The table covers 10 crystals that contain bismuth. Each row gives the formation energy, density, band gap and mean nearest-neighbour distance as calculated with rev-vdW-DF2 in VASP 6.6.1.

| crystal | structure | formation energy (eV/atom) | density (g/cm³) | band gap (eV) | mean nearest-neighbour distance (Å) |
|---|---|---|---|---|---|
| MnBiO3 | R3m | -1.5759 | 8.258 | 0.000 | 2.01 |
| Bi3SbS8 | Cm | -0.4024 | 5.843 | 1.000 | 2.44 |
| Bi2Sb2Se3 | R-3m | -0.2768 | 7.205 | 0.000 | 2.93 |
| CdSnBiSb | Pmm2 | 0.0483 | 8.153 | 0.000 | 3.05 |
| RuBiCl | P3m1 | 0.0857 | 8.229 | 0.000 | 2.61 |
| BiSbS3 | R3m | -0.4108 | 5.632 | 0.408 | 2.75 |
| ZnPbBiBr | P-6m2 | -0.2803 | 7.868 | 0.000 | 2.91 |
| SrBiS2F | P4/nmm | -1.9470 | 5.524 | 0.781 | 2.57 |
| Bi6Te3Se4S2 | Cm | -0.3130 | 7.387 | 0.696 | 2.92 |
| Ca2Bi2Se5 | P-3m1 | -1.1364 | 5.933 | 0.761 | 2.91 |

The density and the band gap tend to move in opposite directions in this table. Compare Ca2Bi2Se5 with BiSbS3: at 5.933 g/cm³ against 5.632 g/cm³, the density of Ca2Bi2Se5 is higher, while its band gap of 0.761 eV is larger than the 0.408 eV of BiSbS3.